Results for films that contain niobium: density of states near the Fermi level and work function

This section turns to 13 films that contain niobium, whose density of states near the Fermi level and work function were computed with PBEsol as implemented in GPAW and are listed in the table that follows.

<table>
<tr><th>crystal</th><th>crystal structure</th><th>film</th><th>DOS within 0.2 eV of the Fermi level (states/eV per atom)</th><th>work function (eV)</th></tr>
<tr><td>Ti2NbN3(110)</td><td>I4/mmm</td><td>8.6 Å</td><td>0.5</td><td>3.0</td></tr>
<tr><td>ZrNbN2(11-20)</td><td>P-6m2</td><td>4.6 Å</td><td>0.8</td><td>3.7</td></tr>
<tr><td>Ba2TiNbS6(10-10)</td><td>P-3m1</td><td>5.8 Å</td><td>0.1</td><td>3.7</td></tr>
<tr><td>Nb2Mo3(001)</td><td>–</td><td>8 Å, Nb at the surface</td><td>1.1</td><td>3.9</td></tr>
<tr><td>Nb2W5(001)</td><td>C2/m</td><td>5.2 Å</td><td>1.1</td><td>4.1</td></tr>
<tr><td>HfNb2CN2(10-10)</td><td>P-3m1</td><td>10.9 Å</td><td>0.4</td><td>4.2</td></tr>
<tr><td>NbZn2Fe(110)</td><td>P4/mmm</td><td>3.9 Å</td><td>0.6</td><td>4.2</td></tr>
<tr><td>NbAl3(100)</td><td>–</td><td>8 Å, Al at the surface</td><td>0.6</td><td>4.4</td></tr>
<tr><td>Ta2NbP3(10-10)</td><td>P-62m</td><td>4.9 Å</td><td>0.9</td><td>4.4</td></tr>
<tr><td>TaNb2Al9(001)</td><td>Immm</td><td>5.7 Å</td><td>0.7</td><td>4.5</td></tr>
<tr><td>TaNbRu2(100)</td><td>P2/m</td><td>13.5 Å</td><td>0.6</td><td>4.5</td></tr>
<tr><td>Nb2Te3(010)</td><td>C2/m</td><td>7.3 Å</td><td>0.5</td><td>4.6</td></tr>
<tr><td>Ta6Nb3C2N7(10-10)</td><td>–</td><td>14 Å, C at the surface</td><td>0.3</td><td>4.7</td></tr>
</table>

The density of states near the Fermi level offers little guidance as to the work function here, since the two show no clear connection across the table.